Results for crystals of space group C2: electron mean free path at 300 K and lattice parameter c

The values of electron mean free path at 300 K and lattice parameter c shown here for 7 crystals of space group C2 were obtained from calculations with PBEsol, run in the unnamed plane-wave code.

| crystal | electron mean free path at 300 K (nm) | c (Å) |
|---|---|---|
| Au5Sn | 9.9 | 5.6479 |
| ZrTiSi3Ge | 10.4 | 5.0444 |
| HfTiSi3Ge | 11.1 | 5.0293 |
| Ag5Sn | 15.4 | 5.6116 |
| Cu5Sn | 15.7 | 5.0530 |
| TiTaSi3Ge | 18.6 | 4.9342 |
| TiNbSi3Ge | 19.1 | 4.9406 |

On the whole, electron mean free path at 300 K and lattice parameter c move in opposite directions here: where the electron mean free path at 300 K is longer, the lattice parameter c is mostly smaller. A departure from this pattern is seen for Ag5Sn and ZrTiSi3Ge. Their electron mean free paths at 300 K are 15.4 nm and 10.4 nm, so Ag5Sn has the longer electron mean free path at 300 K, but the lattice parameters c are 5.6116 Å and 5.0444 Å, so the lattice parameter c of Ag5Sn is larger.